## Calculated elastic constant C33 and shear modulus of crystals that contain gallium

For 12 crystals that contain gallium, we calculated the elastic constant C33 and shear modulus with MACE-MPA-0 as implemented in MACE.

\begin{tabular}{lrr}
\hline
crystal & C33 (GPa) & shear modulus (GPa) \\
\hline
GaInSe3 (P6\_3/mmc) & 90.4 & 10 \\
GaInS3 (R-3) & 124.8 & 21 \\
GaAg2BiO4 (P-3m1) & 272.8 & 23 \\
GaAlSb2 (P3m1) & 99.0 & 26 \\
AlGaIn2S6 (P-6m2) & 149.8 & 31 \\
Al2Ga3InP6 (P3m1) & 153.5 & 40 \\
Al3Ga2InP6 (P31m) & 173.0 & 42 \\
AlGa2PN2 (P3m1) & 220.2 & 57 \\
AlGa3Cu4O8 (P-3m1) & 420.4 & 59 \\
Ta3GaRu2 (P4/mmm) & 276.4 & 72 \\
ScGa3O6 (P-3m1) & 258.7 & 76 \\
AlGaIr2 (P4/mmm) & 329.1 & 80 \\
\hline
\end{tabular}

The shear modulus is highest for AlGaIr2 and lowest for GaInSe3. A higher shear modulus generally goes with a higher elastic constant C33, although not in every case. A departure from this pattern appears for Al2Ga3InP6 and GaAg2BiO4. The shear modulus is higher for Al2Ga3InP6 (40 GPa) than for GaAg2BiO4 (23 GPa), yet the elastic constant C33 is lower for Al2Ga3InP6 (153.5 GPa) than for GaAg2BiO4 (272.8 GPa). Averaged over the 5 crystals that contain indium, the shear modulus is 29 GPa, against 56 GPa for the rest.